### Crystals that contain cobalt, with calculated maximum atomic spin moment, volume per atom and density

Calculations with vdW-DF-C09 in SIESTA gave the maximum atomic spin moment, volume per atom and density of the 13 crystals that contain cobalt listed here.

```
crystal             structure  max. spin moment of an atom (μB)  volume per atom (Å³)  density (g/cm³)
SrCoO3       cubic perovskite                               1.8                 10.83            5.968
CoCu                     Cmmm                               1.5                 11.01            9.238
Co2NiPd                  Pmm2                               1.8                 11.65           10.082
Co2NiAg                  Pmm2                               1.7                 12.15            9.716
Co2NiPd3Si3                Pm                               0.4                 12.59            8.499
CoPt                   P4/mmm                               1.8                 12.99           16.232
CoPt                     R-3m                               1.8                 13.14           16.056
CoPt                CsCl type                               1.9                 13.26           15.910
CoMo3                  P4/mmm                               1.2                 14.29           10.071
LaCo2P2                I4/mmm                               0.5                 15.55            6.807
SrCo2P2                I4/mmm                               0.3                 15.92            5.578
LaCoNiGe2              P4/mmm                               0.5                 16.94            7.876
LaCoNiGe2              P4/nmm                               0.5                 16.95            7.872
```

The crystals with the higher density generally also had the larger maximum atomic spin moment. An exception was CoMo3: its density of 10.071 g/cm³ was higher than the 5.968 g/cm³ of SrCoO3, yet its maximum atomic spin moment, 1.2 μB, was smaller than that of SrCoO3, 1.8 μB. Taken separately, the 3 crystals that contain lanthanum averaged 0.5 μB in maximum atomic spin moment, while the others averaged 1.4 μB. Of the crystals listed, CoPt (CsCl type) had the largest maximum atomic spin moment, 1.9 μB, and SrCo2P2 had the smallest maximum atomic spin moment, 0.3 μB.